The effective electron mass, band gap, mean nearest-neighbour distance and density of crystals that contain hafnium

This table gives the effective electron mass, band gap, mean nearest-neighbour distance and density of 7 crystals that contain hafnium. The figures were calculated, using r2SCAN+rVV10 within VASP 6.6.1.

| crystal | electron mass (mₑ) | band gap (eV) | mean nearest-neighbour distance (Å) | density (g/cm³) |
|---|---|---|---|---|
| HfO2 (P4_2/nmc) | 0.90 | 5.248 | 2.053 | 10.746 |
| MgHfGe2O5 (P3m1) | 0.67 | 1.222 | 2.008 | 5.313 |
| Zr3HfO8 (P-4m2) | 0.89 | 4.670 | 2.072 | 7.220 |
| HfPI (P3m1) | 0.74 | 1.967 | 2.681 | 6.799 |
| Hf3TiO8 (P-4m2) | 1.40 | 2.717 | 2.014 | 9.314 |
| ZrHf3O8 (Pm-3m) | 0.89 | 3.957 | 2.180 | 9.793 |
| Hf3N4 (I-43d) | 0.56 | 2.211 | 2.045 | 9.248 |

For the effective electron mass, the extremes are Hf3TiO8 (1.40 mₑ) and Hf3N4 (0.56 mₑ), the former being the largest and the latter the smallest. As a general trend, a crystal with a larger effective electron mass tends to have a larger band gap too. The trend does not hold for Hf3TiO8 and Zr3HfO8. Although the effective electron mass of Hf3TiO8 is larger (1.40 mₑ against 0.89 mₑ), its band gap of 2.717 eV is smaller than the 4.670 eV of Zr3HfO8.